Calculated electron affinity and band gap for films with (11-20) faces

For 7 films with (11-20) faces, electron affinity and band gap were calculated with PBE+D3(BJ) in CP2K. The table sums up what came out. Before these calculations, the structures were relaxed with a different method, r2SCAN.

| crystal | crystal structure | film | electron affinity (eV) | band gap (eV) |
|---|---|---|---|---|
| Cd3Hg2Se2S3(11-20) | R3m | 6.4 Å | 4.192 | 1.3 |
| AlGa2AsP2(11-20) | P3m1 | 7.9 Å | 4.182 | 1.3 |
| Ga2SbAs(11-20) | P3m1 | 4.2 Å | 3.743 | 1.6 |
| Mg2Hg2SeS3(11-20) | R3m | 4.2 Å | 3.694 | 2.4 |
| Cd2Hg2Te3Se(11-20) | R3m | 4.6 Å | 3.493 | 1.8 |
| AlGa4As5(11-20) | R3m | 4.0 Å | 3.450 | 1.7 |
| MgSe(11-20) | wurtzite | 4.2 Å | 3.199 | 3.2 |

For band gap, the mean is 2.2 eV across the 4 crystals that contain selenium and 1.5 eV across the others. In most cases a larger band gap goes along with a smaller electron affinity. The trend breaks for Mg2Hg2SeS3(11-20) and AlGa4As5(11-20). With 2.4 eV against 1.7 eV, the band gap of Mg2Hg2SeS3(11-20) is larger, while its electron affinity of 3.694 eV is larger than the 3.450 eV of AlGa4As5(11-20).